## Summary: Young's modulus, Debye temperature and Poisson's ratio of crystals of space group Pmm2

For 13 crystals of space group Pmm2 I computed the Young's modulus, Debye temperature and Poisson's ratio with PBEsol in GPAW 26.7.0. The table gives the results.

```
crystal      Young's modulus (GPa)  elastic Debye temperature (K)  Poisson's ratio
TaNb2VN4                     581.3                          754.8             0.22
GaIn3As4                      74.5                          253.5             0.29
AlIn3As4                      76.6                          265.1             0.29
Cd4TeS3                       45.5                          200.2             0.36
Zn3HgTe2Se2                   57.9                          207.8             0.32
ZnHgTeSe                      49.4                          178.9             0.34
Mo2AsP                       313.5                          521.5             0.26
SiGe                         135.9                          447.7             0.22
HfNbN2                       459.6                          602.5             0.24
B4SbAsP2                     294.4                          718.9             0.16
Hg4Te3S                       37.6                          139.8             0.36
Hg4TeSe3                      38.0                          141.8             0.37
Al3GaSbAs3                    92.6                          335.3             0.27
```

Hg4TeSe3 has the highest Poisson's ratio in the table (0.37), and B4SbAsP2 has the lowest Poisson's ratio (0.16). Most crystals with a higher Poisson's ratio have a lower Debye temperature. Compared with SiGe, HfNbN2 has a higher Poisson's ratio (0.24 against 0.22) and still a Debye temperature that is higher (602.5 K against 447.7 K). The mean Poisson's ratio is 0.35 for the 5 crystals that contain tellurium and 0.24 for the remaining ones.